## Computed distance to the site's neighbours and change in volume per atom for a set of point defects in crystals that contain sulfur

For 12 point defects in crystals that contain sulfur, the distance to the site's neighbours and change in volume per atom listed here were calculated with Stillinger-Weber, using LAMMPS 22 Jul 2025.

| crystal | crystal structure | defect | mean distance to neighbours (Å) | change in volume (%) |
|---|---|---|---|---|
| Hg2SeS | P3m1 | Cd-doped, cell of 36 atoms | 2.5483 | −0.1 |
| ZnHgS2 | P6_3mc | Se-doped, cell of 32 atoms | 2.5040 | 1.0 |
| Zn3SeS2 | P3m1 | Cd-doped, cell of 36 atoms | 2.5212 | 1.3 |
| Cd4TeSe2S | P3m1 | Hg-doped, cell of 32 atoms | 2.6132 | 0.1 |
| Zn4Cd2Te3S3 | Cm | Hg-doped, cell of 36 atoms | 2.6251 | 0.0 |
| ZnCd2Hg3Te3S3 | Cm | Se-doped, cell of 36 atoms | 2.4679 | 0.6 |
| Zn2Cd2HgS5 | R3m | Te-doped, cell of 30 atoms | 2.6569 | 2.8 |
| Zn2CdS3 | R3 | Hg-doped, cell of 24 atoms | 2.4983 | 1.8 |
| Zn2SeS | P-4m2 | Te-doped, cell of 32 atoms | 2.5932 | 2.3 |
| Cd4Hg2Se5S | P3m1 | Te-doped, cell of 36 atoms | 2.7478 | 1.1 |
| ZnCd5S6 | P3m1 | Se-doped, cell of 36 atoms | 2.5329 | 0.7 |
| Cd3TeSeS | P3m1 | Zn-doped, cell of 36 atoms | 2.5207 | −1.2 |

Across these crystals, the distance to the site's neighbours does not follow the change in volume per atom in any evident way. At the top of the range in change in volume per atom stands Te-doped Zn2Cd2HgS5 with 2.8 %, while Zn-doped Cd3TeSeS, with −1.2 %, sits at the bottom.